We calculated the volume per atom, effective hole mass, effective electron mass and minimum direct gap of 6 crystals of four elements with PBE in VASP. The table reports the results.

\begin{tabular}{lrrrrr}
\hline
crystal & structure & volume per atom (Å³) & hole mass (mₑ) & electron mass (mₑ) & minimum direct gap (eV) \\
\hline
Ga4In4As3P5 & P1 & 24.625 & 0.07 & 0.03 & 0.30 \\
Cd6Te3Se2S & Cm & 32.255 & 0.14 & 0.05 & 0.30 \\
Mg3Cd5SeS7 & R3m & 25.396 & 0.50 & 0.18 & 1.37 \\
YSc3GaN5 & R3m & 11.805 & 0.57 & 0.30 & 1.25 \\
MgZnSi2N4 & Pc & 10.698 & 1.15 & 0.34 & 3.87 \\
Sc2SnPbO6 & R3 & 13.469 & 2.91 & 0.81 & 2.33 \\
\hline
\end{tabular}

The volume per atom is largest for Cd6Te3Se2S (32.255 Å³). It is smallest for MgZnSi2N4 (10.698 Å³). On the whole, the crystals with the larger minimum direct gap are those with the smaller volume per atom. One exception is Mg3Cd5SeS7. Its minimum direct gap of 1.37 eV exceeds the 0.30 eV of Ga4In4As3P5, but its volume per atom (25.396 Å³) is larger than that of Ga4In4As3P5 (24.625 Å³). A calculation of this kind does not prove that a crystal can be made. Some of the crystals here exist only on paper.